Crystals that contain lanthanum compared by density of states near the Fermi level and volume per atom

Here we compare 8 crystals that contain lanthanum by their density of states near the Fermi level and volume per atom. The values are not measured but calculated, with PBE+D3(BJ) in Quantum ESPRESSO. The mean atomic mass follows from the formula of each crystal and is not among the calculated results.

| crystal | structure | mean atomic mass (u) | DOS within 0.2 eV of the Fermi level (states/eV per atom) | volume per atom (Å³) |
|---|---|---|---|---|
| LaB6 | Pm-3m | 29 | 0.14 | 10.00 |
| LaTe3 | Cmcm | 130 | 0.25 | 31.18 |
| LaCI | C2/m | 93 | 0.32 | 27.79 |
| LaI2 | I4/mmm | 131 | 0.39 | 34.79 |
| LaIn3 | Cu3Au type | 121 | 0.53 | 26.43 |
| LaS | rock salt | 85 | 0.55 | 24.62 |
| LaTl2 | P6_3/mmc | 183 | 0.58 | 28.96 |
| LaBr2 | P6_3/mmc | 100 | 1.44 | 32.82 |

The largest volume per atom in the table belongs to LaI2, at 34.79 Å³, and the smallest to LaB6, at 10.00 Å³. As a rule, though not always, the crystals whose mean atomic mass is higher are also those whose volume per atom is larger. Compare LaTl2 with LaBr2. The mean atomic mass of LaTl2 is 183 u, that of LaBr2 100 u, and yet the volume per atom of LaTl2 (28.96 Å³) is smaller than that of LaBr2 (32.82 Å³).